For each of 7 crystals of three elements the table gives volume per atom and Fermi velocity from PW91 calculations run in ABINIT.

```
crystal                volume per atom (Å³)  mean Fermi velocity (×10⁵ m/s)
MoSiC2 (R3m)                          11.72                             3.0
WSiC2 (R3m)                           11.76                             3.4
TiMoSi2 (P-6m2)                       15.06                             3.8
TiWSi2 (P-6m2)                        15.07                             4.3
AlAgTe2 (P-3m1)                       25.42                             4.8
MgCuBi (half-Heusler)                 22.17                             7.9
MgCuSn (half-Heusler)                 20.24                             9.7
```

No crystal in the table exceeds AlAgTe2 in volume per atom (25.42 Å³), and none falls below MoSiC2 (11.72 Å³). Crystals with a larger volume per atom tend to have a higher Fermi velocity.

Not every pair fits. Although the volume per atom of AlAgTe2 is larger than that of MgCuSn (25.42 Å³, 20.24 Å³), its Fermi velocity, 4.8 ×10⁵ m/s, is lower than the 9.7 ×10⁵ m/s of MgCuSn. Mean volume per atom: 13.40 Å³ for the 4 crystals that contain silicon, 22.61 Å³ for the remaining ones.

PW91 tends to overestimate volumes slightly. The densities are therefore slightly below measured ones.